**Films that contain caesium: mean nearest-neighbour distance and surface energy**

Below are calculated values of the mean nearest-neighbour distance and surface energy for 17 films that contain caesium. The method throughout was PET-OMAD-S, run in UPET 0.3.1.

```
crystal          crystal structure    film  mean nearest-neighbour distance (Å)  surface energy (J/m²)
CsScF4(100)                  I-4m2  12.2 Å                               2.0901                   −0.1
Cs2SnCl6(111)                Fm-3m   6.0 Å                               2.6915                    0.1
Cs2SiF6(110)                 Fm-3m   9.4 Å                               2.0088                    0.1
CsRb3(110)                   Fm-3m   4.0 Å                               4.8749                    0.1
CsLiS(11-20)              P6_3/mmc   8.5 Å                               2.6003                    0.3
CsI(110)                 rock salt  13.5 Å                               3.7275                    0.1
CsCd4As3(11-20)               R-3m   4.5 Å                               2.7103                    0.4
CsKS(110)             half-Heusler   8.2 Å                               3.2319                    0.2
Cs2PtBr6(110)                Fm-3m   3.9 Å                               2.7101                    0.1
CsZr2As2(100)               I4/mmm   6.8 Å                               2.8540                    1.0
CsLuS2(11-20)             P6_3/mmc   5.9 Å                               2.7679                    0.6
Cs2InAgF6(110)               Fm-3m   9.6 Å                               2.2952                    0.3
Cs2GeCS(11-20)               P-6m2   3.6 Å                               2.7178                    0.1
CsSbF6(11-20)                  R-3   4.1 Å                               2.0393                    0.1
CsCl(001)                rock salt   6.9 Å                               3.3634                    0.1
CsI3(010)                     Pnma  17.0 Å                               3.1255                    0.0
Cs5Br4Cl(100)                 I4/m  11.3 Å                               3.4285                    0.1
```

For mean nearest-neighbour distance, the extremes are CsRb3(110) at 4.8749 Å and Cs2SiF6(110) at 2.0088 Å, the former being the largest and the latter the smallest in the set. Sorting by surface energy does not bring the mean nearest-neighbour distance into any recognisable order here.